### Table of formation energy, density and lattice parameter a for crystals of the WC type

This table contains calculated values of formation energy, density and lattice parameter a for 7 crystals of the WC type. The calculations used rSCAN and were carried out in GPAW 26.7.0. The mean atomic mass follows from the chemical formula and is therefore not an output of the calculations.

| crystal | mean atomic mass (u) | formation energy (eV/atom) | density (g/cm³) | a (Å) |
|---|---|---|---|---|
| IrRu | 146.64 | −0.022 | 17.599 | 2.72 |
| WN | 98.92 | −0.193 | 16.188 | 2.85 |
| TaAl | 103.97 | −0.225 | 10.121 | 2.92 |
| WP | 107.41 | −0.455 | 12.335 | 3.23 |
| NbP | 61.94 | −1.130 | 6.454 | 3.33 |
| SnSb | 120.23 | 0.286 | 7.334 | 3.34 |
| GaP | 50.35 | 0.115 | 4.796 | 3.60 |

Of all entries, GaP has the largest lattice parameter a, 3.60 Å, and IrRu the smallest, 2.72 Å. Crystals with a higher density mostly have a smaller lattice parameter a. Compare WP (density 12.335 g/cm³, lattice parameter a 3.23 Å) with TaAl (density 10.121 g/cm³, lattice parameter a 2.92 Å). Here the crystal with the higher density has the larger lattice parameter a. Mean lattice parameter a: 3.39 Å for the 3 crystals that contain phosphorus, 2.96 Å for the remaining crystals.